## Crystals that contain nickel, calculated density of states near the Fermi level, Fermi velocity, mean nearest-neighbour distance and maximum zone-centre phonon frequency without LO shift

The table below lists the density of states near the Fermi level, Fermi velocity, mean nearest-neighbour distance and maximum zone-centre phonon frequency without LO shift of 9 crystals that contain nickel, all calculated with HSE06 in the unnamed code.

| crystal | DOS within 0.2 eV of the Fermi level (states/eV per atom) | mean Fermi velocity (×10⁵ m/s) | mean nearest-neighbour distance (Å) | max. phonon at Γ, no LO shift (cm⁻¹) |
|---|---|---|---|---|
| InNi2Cu (I4/mmm) | 0.24 | 9.93 | 2.592 | 240.51 |
| InNiSn (half-Heusler) | 0.28 | 12.29 | 2.667 | 179.06 |
| Al2NiPt (Heusler) | 0.29 | 10.50 | 2.576 | 318.45 |
| NiAu2Sn (P4/mmm) | 0.34 | 9.35 | 2.789 | 156.15 |
| NiSn (CsCl type) | 0.40 | 7.66 | 2.737 | 124.41 |
| NiCuPdSb (Pmmm) | 0.40 | 7.42 | 2.649 | 212.50 |
| InNi3 (I4/mmm) | 0.48 | 4.91 | 2.573 | 254.86 |
| NiMo (Pmma) | 0.61 | 4.20 | 2.565 | 253.45 |
| NiN (zinc blende) | 0.64 | 7.05 | 1.847 | 560.43 |

The highest density of states near the Fermi level in the table belongs to NiN (0.64 states/eV per atom), and the lowest to InNi2Cu (0.24 states/eV per atom). Density of states near the Fermi level and Fermi velocity broadly run against each other here: a higher density of states near the Fermi level usually comes with a lower Fermi velocity. Compare InNiSn and InNi2Cu. Although InNiSn has the higher density of states near the Fermi level (0.28 states/eV per atom, with 0.24 states/eV per atom for InNi2Cu), its Fermi velocity is higher, at 12.29 ×10⁵ m/s against 9.93 ×10⁵ m/s.